**Computed band gaps for crystals of space group P-62m**

Using SCAN in GPAW, we calculated the band gaps of 6 crystals of space group P-62m, and the results are collected in the table below. Unlike the other columns, the mean atomic mass was not calculated but simply read off the chemical formula.

```
crystal      band gap (eV)  mean atomic mass (u)
Fe6SiSn2               0.0                  66.7
Fe6SiGe2               0.0                  56.5
Ti3Co3Si2Ge            0.0                  49.9
KS                     1.8                  35.6
NaS                    1.2                  27.5
LiS                    0.4                  19.5
```

- Moving one element down its group, the band gap rises at every step: LiS 0.4 eV, NaS 1.2 eV, KS 1.8 eV.
- The mean atomic mass and the band gap pull in opposite directions for most of these crystals, a higher mean atomic mass generally coming with a smaller band gap.
- The trend is not without exceptions. The mean atomic mass of KS is higher than that of LiS, 35.6 u compared with 19.5 u, but the band gap of KS is larger: 1.8 eV against 0.4 eV.
- Among the 3 crystals that contain sulfur, the mean band gap comes to 1.1 eV, whereas the other crystals average 0.0 eV.